Values of band gaps for crystals that contain oxygen

We calculated the band gaps of 8 crystals that contain oxygen with r2SCAN, using VASP 6.6.1, and collected the results in this table. Before these calculations, all structures had been relaxed with PBE. The mean atomic mass column comes straight from the chemical formula, not from the calculations.

```
crystal                    mean atomic mass (u)  band gap (eV)
SrZr2PbO6 (P4/mmm)                        57.33           3.43
Al2GaInO6 (R32)                           33.45           3.39
CaV2O6 (C2/m)                             26.44           3.02
GaInBi2O6 (P-6m2)                         69.85           1.65
ZnPdO2 (Pmna)                             50.95           1.23
LaTiO3 (cubic perovskite)                 46.95           0.00
SrCoCO2 (P4/mmm)                          38.11           0.00
TiVO4 (Cmmm)                              27.13           0.00
```

There is no clear connection between the mean atomic mass and the band gap for these crystals.